For 8 crystals of space group Cm, the estimated Vickers hardness, mean nearest-neighbour distance, longitudinal speed of sound and Debye temperature were calculated with PET-MAD-S 1.6 using UPET, and the results are collected in the table.

| crystal | estimated Vickers hardness (GPa) | mean nearest-neighbour distance (Å) | longitudinal speed of sound (km/s) | elastic Debye temperature (K) |
|---|---|---|---|---|
| GaIn4BAs3P3 | 5.56 | 2.33 | 4.802 | 311.79 |
| Ga3In3Sb5As | 3.74 | 2.62 | 3.782 | 223.23 |
| Al4In2Sb4AsP | 4.04 | 2.61 | 4.446 | 264.33 |
| Ga5SbAs4 | 5.81 | 2.47 | 4.560 | 307.18 |
| Ga6Sb4AsP | 5.26 | 2.49 | 4.357 | 283.84 |
| Ga5AsP2N2 | 9.56 | 2.09 | 6.040 | 454.70 |
| Al5In2Sb6As | 3.94 | 2.64 | 4.273 | 253.24 |
| Ge3Sn2 | 4.25 | 2.54 | 4.025 | 248.48 |

A higher estimated Vickers hardness tended to go with a smaller mean nearest-neighbour distance in this set. Against this tendency, Ga5SbAs4 had a higher estimated Vickers hardness than GaIn4BAs3P3 (5.81 GPa against 5.56 GPa) but a mean nearest-neighbour distance that was larger (2.47 Å against 2.33 Å). In this set, the mean nearest-neighbour distance was largest for Al5In2Sb6As, with 2.64 Å, and smallest for Ga5AsP2N2, with 2.09 Å.